# Results for crystals that contain zinc: electronic permittivity, volume per atom and static permittivity

For 9 crystals that contain zinc, the electronic permittivity, volume per atom and static permittivity were calculated with PBE using the unnamed code and are given below. Not all of these crystals are known to be synthesisable, and calculations alone cannot settle the question. Some exist only on paper.

| crystal | electronic relative permittivity | volume per atom (Å³) | static relative permittivity |
|---|---|---|---|
| ZnPbTeSe (R3m) | 8.635 | 34.906 | 12 |
| ZnSiN2 (Pna2_1) | 5.188 | 10.552 | 10 |
| Zn2SiGeN4 (Pc) | 5.591 | 11.124 | 11 |
| ZnSiN2 (P2_1/c) | 4.975 | 11.132 | 10 |
| ZnF2 (rutile) | 2.567 | 12.198 | 9 |
| ZnS (R3m) | 5.915 | 20.171 | 9 |
| Ba3Nb2ZnO9 (P-3m1) | 5.104 | 14.063 | 80 |
| ZnBe3Te2SeS (Cm) | 6.960 | 20.676 | 9 |
| Mg3Zn3TeSe3S2 (P31m) | 5.891 | 24.985 | 9 |

The volume per atom spans from 10.552 Å³ for ZnSiN2 (Pna2_1) to 34.906 Å³ for ZnPbTeSe. A larger volume per atom mostly goes with a higher electronic permittivity.

ZnF2 departs from this trend: its volume per atom of 12.198 Å³ exceeds the 10.552 Å³ of ZnSiN2 (Pna2_1), yet its electronic permittivity of 2.567 is lower than the 5.188 of ZnSiN2 (Pna2_1). Averaged over the 3 crystals that contain selenium, the volume per atom is 26.856 Å³. The remaining crystals average 13.207 Å³.